Results for crystals of space group P6_3mc: density, Debye temperature and elastic constant C12

This table collects calculated density, Debye temperature and elastic constant C12 for 10 crystals of space group P6_3mc, obtained with PET-OMAD-S in UPET 0.3.1.

| crystal | density (g/cm³) | elastic Debye temperature (K) | C12 (GPa) |
|---|---|---|---|
| CsSnP | 4.825 | 194.8 | 23 |
| KGeSb | 4.136 | 203.5 | 16 |
| NaSnAs | 4.468 | 208.8 | 17 |
| ZnHgS2 | 6.204 | 229.1 | 50 |
| LaCdGe | 7.155 | 256.8 | 58 |
| TaInC2 | 8.809 | 304.0 | 137 |
| NbInC2 | 6.377 | 343.3 | 140 |
| NaSnN | 4.966 | 363.4 | 38 |
| NbGaC2 | 5.808 | 442.6 | 143 |
| TaSiC2 | 7.917 | 479.8 | 111 |

The elastic constant C12 generally follows the density: a higher density mostly comes with a higher elastic constant C12. The tendency does not hold for LaCdGe and NbGaC2. With 7.155 g/cm³ against 5.808 g/cm³, LaCdGe leads in density, while its elastic constant C12 of 58 GPa is lower than the 143 GPa of NbGaC2. A further exception is TaSiC2, which has a higher density than NbInC2 (7.917 g/cm³ against 6.377 g/cm³) but a lower elastic constant C12 (111 GPa against 140 GPa).